**Computed distance to the site's neighbours, substitution energy and gap between filled and empty levels of selenium-doped crystals**

Here we have 11 selenium-doped crystals, and the table gives their distance to the site's neighbours, substitution energy and gap between filled and empty levels as we calculate them with PBEsol in the unnamed plane-wave code.

| crystal | crystal structure | defect | mean distance to neighbours (Å) | substitution energy (eV) | gap between filled and empty levels (eV) |
|---|---|---|---|---|---|
| ZnAl2O4 | spinel | Se-doped, cell of 56 atoms | 2.16 | 9.6 | 0.00 |
| Si3N4 | P31c | Se-doped, cell of 28 atoms | 1.96 | 7.6 | 2.37 |
| Si3Ge3N8 | Cc | Se-doped, cell of 28 atoms | 2.26 | 5.7 | 0.00 |
| SiC | P6_3mc | Se-doped, cell of 48 atoms | 2.04 | 5.7 | 0.00 |
| KNbO3 | P4mm | Se-doped, cell of 40 atoms | 2.41 | 5.3 | 0.68 |
| CuPN2 | I-42d | Se-doped, cell of 40 atoms | 2.21 | 4.1 | 0.00 |
| AlIn5N6 | P3m1 | Se-doped, cell of 36 atoms | 2.58 | 0.7 | 0.00 |
| SiB3 | Imma | Se-doped, cell of 64 atoms | 2.06 | 0.5 | 0.98 |
| CaZrS3 | Pnma | Se-doped, cell of 40 atoms | 2.65 | 0.5 | 0.39 |
| AgInTe2 | I-42d | Se-doped, cell of 32 atoms | 2.64 | −0.2 | 0.04 |
| MoTe2 | – | Se-doped, sheet, cell of 36 atoms | 2.52 | −0.6 | 1.21 |

Of all these crystals, Se-doped MoTe2 shows the lowest substitution energy at −0.6 eV, while Se-doped ZnAl2O4 reaches 9.6 eV, the highest substitution energy here. If we compare any two crystals, the one with the larger distance to the site's neighbours most often has the lower substitution energy.

Take Se-doped KNbO3 and Se-doped SiB3. The distance to the site's neighbours of Se-doped KNbO3 is larger, 2.41 Å against 2.06 Å, but its substitution energy, 5.3 eV, is higher than that of Se-doped SiB3, 0.5 eV. Another pair that doesn't fit is Se-doped CaZrS3 and Se-doped MoTe2. If you put their numbers side by side, the distance to the site's neighbours is 2.65 Å for Se-doped CaZrS3 and 2.52 Å for Se-doped MoTe2, so Se-doped CaZrS3 has the larger distance to the site's neighbours. The substitution energy, though, is 0.5 eV for Se-doped CaZrS3 and −0.6 eV for Se-doped MoTe2, which makes it higher for Se-doped CaZrS3. The distance to the site's neighbours doesn't separate Se-doped SiC from Se-doped SiB3 (2.04 Å against 2.06 Å), but the substitution energy does: 5.7 eV against 0.5 eV. The defect energies we give are for neutral defects, with atoms exchanged with the pure elements.